8 crystals that contain gallium, each with its bulk modulus, Debye temperature, elastic constant C33 and Young's modulus. The numbers come from my PET-OMat-S calculations in UPET. Not all of these crystals are known to be makeable. Some are only hypothetical, and calculations like these do not settle the question.

| crystal | bulk modulus (GPa) | elastic Debye temperature (K) | C33 (GPa) | Young's modulus (GPa) |
|---|---|---|---|---|
| GaB2Sb2As (P3m1) | 74 | 302.85 | 136.3 | 90.1 |
| Ga5SbAs2P2 (I-4m2) | 60 | 326.94 | 95.8 | 95.7 |
| La2AlGaNi8 (P-6m2) | 125 | 352.55 | 248.5 | 139.5 |
| TiMn2Ga5 (I4/mmm) | 107 | 388.20 | 167.4 | 149.6 |
| Y2ScGaN4 (R-3m) | 168 | 474.26 | 334.6 | 167.0 |
| LaYGa4Rh6 (P6/mmm) | 141 | 365.62 | 282.1 | 186.1 |
| Ga6AsN5 (P31m) | 136 | 529.49 | 288.4 | 209.9 |
| Be2AlGaIr4 (R-3m) | 236 | 394.78 | 363.7 | 288.3 |

The elastic constant C33 ranges from 95.8 GPa for Ga5SbAs2P2 to 363.7 GPa for Be2AlGaIr4. Where the bulk modulus is higher, the elastic constant C33 is mostly higher as well. One exception: LaYGa4Rh6 has a higher bulk modulus than Ga6AsN5, 141 GPa against 136 GPa, but its elastic constant C33 is lower, 282.1 GPa against 288.4 GPa.